Calculated work function and density of states near the Fermi level of films with (010) faces that contain silicon

This table collects our r2SCAN results for the work function and density of states near the Fermi level of 11 films with (010) faces that contain silicon. We run all calculations in VASP. Before these calculations, PBE relaxes all crystal structures.

| crystal | crystal structure | film | work function (eV) | DOS within 0.2 eV of the Fermi level (states/eV per atom) |
|---|---|---|---|---|
| ZrSi(010) | Pnma | 5.7 Å | 3.75 | 0.356 |
| ScCoSi(010) | Pnma | 8.0 Å | 4.12 | 0.823 |
| HfTiSi2(010) | P2_1/m | 3.7 Å | 4.20 | 0.590 |
| TiSiGe(010) | Imm2 | 8.7 Å | 4.27 | 0.391 |
| WSiGe(010) | Cmmm | 8.1 Å | 4.45 | 0.406 |
| Ti2Pt2Si3Ge(010) | – | 9 Å, Ge at the surface | 4.67 | 0.519 |
| NiIrSi2(010) | Pmc2_1 | 17.9 Å | 4.68 | 0.301 |
| Pd2SiGe(010) | Pmn2_1 | 11.6 Å | 4.77 | 0.461 |
| TiPtSi2(010) | Pmc2_1 | 9.4 Å | 4.85 | 0.487 |
| NiPtSi2(010) | Pmn2_1 | 10.8 Å | 4.95 | 0.301 |
| CoNiSi2(010) | Pmn2_1 | 10.4 Å | 5.03 | 0.663 |

ZrSi(010) gives the smallest work function we find in this table, 3.75 eV, while CoNiSi2(010) gives the largest work function, 5.03 eV. The density of states near the Fermi level does not follow the work function in any clear way in this set. Ti2Pt2Si3Ge(010) and NiIrSi2(010) have nearly the same work function (4.67 eV and 4.68 eV), but clearly different values of density of states near the Fermi level: 0.519 states/eV per atom and 0.301 states/eV per atom. For the remaining crystals the mean work function is 4.38 eV, while for the 3 that contain nickel it is 4.89 eV.